This table collects calculated defect formation energy and gap between filled and empty levels for 8 point defects in crystals that contain arsenic. The method throughout is r2SCAN, and the program is VASP.

```
crystal,crystal structure,defect,defect formation energy (eV),gap between filled and empty levels (eV)
AlIn5As6,Cm,"Al-on-As antisite (site 1 of 6), cell of 36 atoms",3.077,0.0
Cu2AgAsS4,I-42m,"H interstitial, cell of 41 atoms",0.917,0.0
Ga5SbAsP3,R3m,"P vacancy (site 3 of 3), cell of 29 atoms",3.582,0.0
Ga2In3As5,R3m,"Ga-on-In antisite (site 2 of 3), cell of 30 atoms",-0.158,0.1
GaInAs2,P3m1,"Ga-on-In antisite, cell of 36 atoms",-0.202,0.1
Al2GaAs3,P3m1,"As-on-Ga antisite, cell of 24 atoms",2.347,0.2
SrAgAs,P6_3/mmc,"As-on-Ag antisite, cell of 24 atoms",0.750,0.3
KSnAs,P6_3mc,"O interstitial, cell of 25 atoms",-2.688,0.7
```

The gap between filled and empty levels and the defect formation energy tend to run in opposite directions here. Where the gap between filled and empty levels is larger, the defect formation energy is mostly lower. One exception is the As-on-Ag antisite in SrAgAs. Its gap between filled and empty levels is larger than that of the Ga-on-In antisite in GaInAs2 (0.3 eV against 0.1 eV), yet its defect formation energy is higher (0.750 eV against -0.202 eV).